Calculated longitudinal speed of sound, shear modulus, Fermi velocity and elastic constant C11 for crystals that contain magnesium

The longitudinal speed of sound, shear modulus, Fermi velocity and elastic constant C11 shown here were calculated for 6 crystals that contain magnesium with GPAW at the PBEsol level.

| crystal | structure | longitudinal speed of sound (km/s) | shear modulus (GPa) | mean Fermi velocity (×10⁵ m/s) | C11 (GPa) |
|---|---|---|---|---|---|
| Lu2MgAl | Heusler | 3.94 | 40 | 4.38 | 84.81 |
| MgRh | CsCl type | 5.40 | 61 | 5.83 | 181.81 |
| LiMgBi | half-Heusler | 3.53 | 23 | 6.52 | 58.78 |
| MgPdBi | half-Heusler | 3.72 | 28 | 8.52 | 115.97 |
| Mg3Al | Cu3Au type | 6.29 | 25 | 10.08 | 73.62 |
| Mg3In | Cu3Au type | 4.50 | 21 | 10.37 | 70.11 |

A higher elastic constant C11 tends to come with a higher shear modulus. Compare MgPdBi and Lu2MgAl. With 115.97 GPa, the elastic constant C11 of MgPdBi is higher than the 84.81 GPa of Lu2MgAl, yet its shear modulus, 28 GPa, is lower than 40 GPa.